# Calculated Debye temperature and bulk modulus of crystals with the antifluorite structure

This table holds the Debye temperature and bulk modulus for 9 crystals with the antifluorite structure. None of it is measured: the numbers were computed with MACE-MPA-0, using MACE 0.3.16. We list the mean atomic mass for reference only, since it comes from the formula and not from the calculations.

```json
[
  {"crystal": "Mg2Sn", "elastic Debye temperature (K)": 278, "mean atomic mass (u)": 55.8, "bulk modulus (GPa)": 44},
  {"crystal": "Mg2Ge", "elastic Debye temperature (K)": 389, "mean atomic mass (u)": 40.4, "bulk modulus (GPa)": 51},
  {"crystal": "Mg2Si", "elastic Debye temperature (K)": 481, "mean atomic mass (u)": 25.6, "bulk modulus (GPa)": 50},
  {"crystal": "Mg2Pb", "elastic Debye temperature (K)": 182, "mean atomic mass (u)": 85.3, "bulk modulus (GPa)": 33},
  {"crystal": "Al2Ir", "elastic Debye temperature (K)": 306, "mean atomic mass (u)": 82.1, "bulk modulus (GPa)": 138},
  {"crystal": "Al2Cu", "elastic Debye temperature (K)": 472, "mean atomic mass (u)": 39.2, "bulk modulus (GPa)": 99},
  {"crystal": "Pd2Si", "elastic Debye temperature (K)": 306, "mean atomic mass (u)": 80.3, "bulk modulus (GPa)": 137},
  {"crystal": "Co2B", "elastic Debye temperature (K)": 387, "mean atomic mass (u)": 42.9, "bulk modulus (GPa)": 213},
  {"crystal": "Al2Pt", "elastic Debye temperature (K)": 279, "mean atomic mass (u)": 83.0, "bulk modulus (GPa)": 117}
]
```

If you sort by mean atomic mass, you will see the Debye temperature fall as the mean atomic mass rises for most of the crystals, though not for every one. An exception to watch for is Al2Ir. Its mean atomic mass of 82.1 u is above the 55.8 u of Mg2Sn, and still its Debye temperature (306 K) is higher than that of Mg2Sn (278 K).

The Debye temperature ranges from 182 K for Mg2Pb up to 481 K for Mg2Si. For Mg2Si 481 K, Mg2Ge 389 K, Mg2Sn 278 K, Mg2Pb 182 K, where one element steps down its group, the Debye temperature drops steadily from one member to the next.